**Values of mean nearest-neighbour distance, formation energy, density and lattice parameter b in a set of crystals of space group Pm**

The table lists the mean nearest-neighbour distance, formation energy, density and lattice parameter b of 6 crystals of space group Pm, calculated with revTPSS in VASP.

```
crystal       mean nearest-neighbour distance (Å)  formation energy (eV/atom)  density (g/cm³)  b (Å)
In4SbAsP2                                   2.609                      -0.092              5.2  4.329
AlIn3SbAsP2                                 2.541                      -0.144              4.8  4.234
Al2In2SbAsP2                                2.486                      -0.217              4.4  4.184
Al3InSbAsP2                                 2.440                      -0.290              3.8  4.111
Ge8Pb3C                                     2.404                       0.367              6.8  4.038
Mg2ZnCdS2O2                                 2.105                      -1.432              3.9  3.733
```

In4SbAsP2 has the largest mean nearest-neighbour distance (2.609 Å) and Mg2ZnCdS2O2 the smallest mean nearest-neighbour distance (2.105 Å). Ordered by lattice parameter b, the crystals appear in exactly the same sequence as when ordered by mean nearest-neighbour distance.

These results do not establish that every crystal listed can be made. Some exist only as computed structures.